The table below lists the work function and density of states near the Fermi level of 10 films with (11-20) faces, all calculated with optB88-vdW in CP2K 2026.2. The crystal structures had been relaxed with PBE before these calculations.

```
crystal           crystal structure                   film  work function (eV)  DOS within 0.2 eV of the Fermi level (states/eV per atom)
MoP(11-20)                  WC type                  8.1 Å                 4.8                                                      0.971
TiS(11-20)                  WC type                  8.2 Å                 4.0                                                      0.832
TaNbCN(11-20)                   R3m                  6.3 Å                 4.3                                                      0.578
Hf2Ti2CN3(11-20)               R-3m                  7.8 Å                 3.6                                                      0.504
WC(11-20)                         –  9 Å, C at the surface                 4.9                                                      0.496
Ga2SbP(11-20)                  R-3m                  3.7 Å                 5.1                                                      0.454
MoSiC2(11-20)                P6_3mc                  7.8 Å                 4.9                                                      0.340
NbSiC2(11-20)                  P3m1                  8.0 Å                 4.5                                                      0.336
InAg(11-20)                    P3m1                  8.2 Å                 4.1                                                      0.281
Si3GeSnC3(11-20)               P3m1                  8.4 Å                 4.7                                                      0.225
```

The work function ranges from 3.6 eV for Hf2Ti2CN3(11-20) to 5.1 eV for Ga2SbP(11-20). We looked for a link between the work function and the density of states near the Fermi level in this table and found none that is clear.